The table below gives the change in volume per atom and distance to the site's neighbours of 10 indium-doped crystals, all calculated with PBEsol in the unnamed code.

```
crystal	crystal structure	defect	change in volume (%)	mean distance to neighbours (Å)
AgSn2	fluorite	In-doped, cell of 24 atoms	-0.34	2.89
La3SnO3	C2/m	In-doped, cell of 28 atoms	-0.12	3.84
AgAu3	I4/mmm	In-doped, cell of 32 atoms	0.62	2.90
NaAg2	P6/mmm	In-doped, cell of 27 atoms	1.05	3.03
Mg2CdHgTe4	P3m1	In-doped, cell of 32 atoms	1.09	2.89
Cd4Te3Se	Pm	In-doped, cell of 32 atoms	1.11	2.84
Ti3WSi8	Amm2	In-doped, cell of 36 atoms	1.64	2.63
Ba2ZrTiO6	Pmm2	In-doped, cell of 40 atoms	1.89	2.15
BaSi2	P4_332	In-doped, cell of 24 atoms	2.46	2.62
CrMo3N4	P-3m1	In-doped, cell of 32 atoms	3.04	2.21
```

At one end of the range stands In-doped CrMo3N4, with a change in volume per atom of 3.04 %. At the other stands In-doped AgSn2, with -0.34 %. Crystals with a larger distance to the site's neighbours tend to have a smaller change in volume per atom, although the relation is not strict. One exception is In-doped NaAg2: its distance to the site's neighbours of 3.03 Å is larger than the 2.89 Å of In-doped AgSn2, but its change in volume per atom, 1.05 %, is larger than that of In-doped AgSn2, -0.34 %. A mean change in volume per atom of 0.44 % is found for the 3 crystals that contain silver, and one of 1.59 % for the remainder. In-doped AgSn2 and In-doped Cd4Te3Se have almost the same distance to the site's neighbours (2.89 Å and 2.84 Å), but their changes in volume per atom differ clearly: -0.34 % against 1.11 %.